The following table reports calculated mean nearest-neighbour distance, elastic constant C12 and transverse speed of sound for 6 crystals of space group R3m, obtained with MACE-MPA-0+D3(BJ) in MACE 0.3.16.

| crystal | mean nearest-neighbour distance (Å) | C12 (GPa) | transverse speed of sound (km/s) |
|---|---|---|---|
| MgZn4O5 | 1.986 | 107.11 | 2.9 |
| ScInN2 | 2.112 | 106.72 | 2.9 |
| AlGaIn3As5 | 2.529 | 44.95 | 2.1 |
| Li3NbTe3Se | 2.542 | 9.70 | 1.3 |
| AlGaIn3Sb5 | 2.720 | 33.82 | 1.9 |
| CdPbSeS | 2.826 | 45.37 | 1.8 |

The largest mean nearest-neighbour distance in the table belongs to CdPbSeS (2.826 Å) and the smallest mean nearest-neighbour distance to MgZn4O5 (1.986 Å). The transverse speed of sound and the mean nearest-neighbour distance are inversely correlated: where the transverse speed of sound is higher, the mean nearest-neighbour distance is usually smaller. For AlGaIn3Sb5 and Li3NbTe3Se the trend is reversed: AlGaIn3Sb5 has the higher transverse speed of sound of the two (1.9 km/s against 1.3 km/s), while its mean nearest-neighbour distance is larger (2.720 Å against 2.542 Å).

Whether all of these crystals can actually be made is not something these calculations can show, and some are known only on paper.